Below you find the mean nearest-neighbour distance and energy above the bulk of 9 sheets that contain tellurium. None of these values were measured. They were calculated with rVV10 in VASP 6.6.1.

| crystal | form | mean nearest-neighbour distance (Å) | energy above the bulk (J/m²) |
|---|---|---|---|
| MoTeSe | 4 layers | 2.647 | 0.549 |
| GeSb2Te3Se | single layer | 2.971 | 0.517 |
| WMoTe3S | single layer | 2.602 | 0.465 |
| MoTe2 | 4 layers | 2.770 | 0.461 |
| SnSb2Te4 | 2 layers | 3.124 | 0.456 |
| WTe2 | single layer | 2.773 | 0.448 |
| GeBi2Te2S2 | single layer | 2.890 | 0.414 |
| Bi2Te3 | single layer | 3.153 | 0.401 |
| SiTe2 | 2 layers | 2.564 | 0.370 |

Next, compare the energy above the bulk with the mean nearest-neighbour distance. In this table, the two show no clear relation. Let us start with the mean nearest-neighbour distance. Bi2Te3 has the largest mean nearest-neighbour distance in the table, at 3.153 Å. SiTe2 has the smallest, at 2.564 Å.